### Calculated maximum zone-centre phonon frequency without LO shift and phonon-limited resistivity at 300 K of crystals that contain vanadium

Below are 10 crystals that contain vanadium with their maximum zone-centre phonon frequency without LO shift and phonon-limited resistivity at 300 K. The values come from calculations with r2SCAN, run in the unnamed plane-wave code.

| crystal | structure | max. phonon at Γ, no LO shift (cm⁻¹) | resistivity from phonons at 300 K (μΩ cm) |
|---|---|---|---|
| VMo3 | Immm | 288.48 | 5 |
| TaVRuW | F-43m | 282.70 | 15 |
| V3Ir | Pm-3n | 343.72 | 16 |
| VWN2 | P-6m2 | 633.18 | 17 |
| V3Co | Pm-3n | 378.80 | 22 |
| NbVC2 | P-6m2 | 754.76 | 26 |
| TiVC2 | R-3m | 751.55 | 28 |
| TiVCN | P3m1 | 745.06 | 29 |
| ZrVC2 | R-3m | 695.67 | 60 |
| ZrVSi2 | P4/mmm | 444.39 | 98 |

Most pairs of crystals follow one pattern. The one with the higher phonon-limited resistivity at 300 K also has the higher maximum zone-centre phonon frequency without LO shift. ZrVSi2 and NbVC2 go against this. The phonon-limited resistivity at 300 K of ZrVSi2 is higher, 98 μΩ cm against 26 μΩ cm. Yet its maximum zone-centre phonon frequency without LO shift is lower, 444.39 cm⁻¹ against 754.76 cm⁻¹.